# Calculated values of mean nearest-neighbour distance and density across crystals that contain molybdenum

For 7 crystals that contain molybdenum, we calculated the mean nearest-neighbour distance and density with PET-OMat-S, using UPET, and the results are collected in the table below. The mean atomic mass in the table is not a calculated result, but follows directly from the chemical formula.

| crystal | structure | mean nearest-neighbour distance (Å) | mean atomic mass (u) | density (g/cm³) |
|---|---|---|---|---|
| AlPtMo6 | P-4m2 | 2.545 | 99.72 | 10.7 |
| NbMoAs2 | P-6m2 | 2.618 | 84.67 | 8.3 |
| NbNi6Mo | Pmm2 | 2.506 | 67.63 | 9.3 |
| TiMoPb2O6 | Fm-3m | 2.160 | 65.42 | 8.3 |
| Zr4Ti2NbMoSi8 | Cm | 2.538 | 54.64 | 5.6 |
| MoO2 | rutile | 2.020 | 42.65 | 5.9 |
| TiMoCN | P4/mmm | 2.138 | 42.46 | 7.0 |

The largest mean nearest-neighbour distance in the table belongs to NbMoAs2 (2.618 Å), and the smallest belongs to MoO2 (2.020 Å). In general, the mean atomic mass is higher where the mean nearest-neighbour distance is larger, although the trend is not strict.

The trend does not hold for NbMoAs2 and AlPtMo6. Although the mean nearest-neighbour distance of NbMoAs2, 2.618 Å, is larger than that of AlPtMo6, 2.545 Å, its mean atomic mass is lower, at 84.67 u against 99.72 u. With an almost equal mean nearest-neighbour distance, 2.545 Å for AlPtMo6 and 2.538 Å for Zr4Ti2NbMoSi8, the two crystals still differ clearly in their mean atomic mass: 99.72 u against 54.64 u.